This table holds 8 point defects in crystals that contain silicon. Each row gives the change in volume per atom and distance to the site's neighbours, calculated with PET-OMat-S in UPET.

\begin{tabular}{lrrrr}
\hline
crystal & crystal structure & defect & change in volume (\%) & mean distance to neighbours (Å) \\
\hline
NiSi2 & fluorite & 12.5\% Co & -1.0 & 2.3184 \\
CaSi & Cmcm & Y-doped, cell of 32 atoms & -0.8 & 3.4454 \\
Mo4SiGe7 & Pm & 7.14\% Al & -0.3 & 2.6376 \\
WSiGe & Cm & Ga-doped, cell of 36 atoms & 0.5 & 2.7146 \\
PtSi & Pnma & 6.25\% Sb & 2.5 & 2.7864 \\
LaTaSi2O8 & I-4m2 & 16.7\% Sb & 4.2 & 1.9648 \\
Si2GeN4 & Cc & Bi-doped, cell of 28 atoms & 4.7 & 2.1601 \\
PdPtSi2 & Pmc2\_1 & 25\% Sn, +2.4\% biaxial strain in the (010) plane & 6.1 & 2.7962 \\
\hline
\end{tabular}

We find no clear link between the distance to the site's neighbours and the change in volume per atom in these crystals. A similar distance to the site's neighbours does not mean a similar change in volume per atom. PtSi with 6.25% Sb has 2.7864 Å and PdPtSi2 with 25% Sn has 2.7962 Å, but the change in volume per atom is 2.5 % for PtSi with 6.25% Sb and 6.1 % for PdPtSi2 with 25% Sn.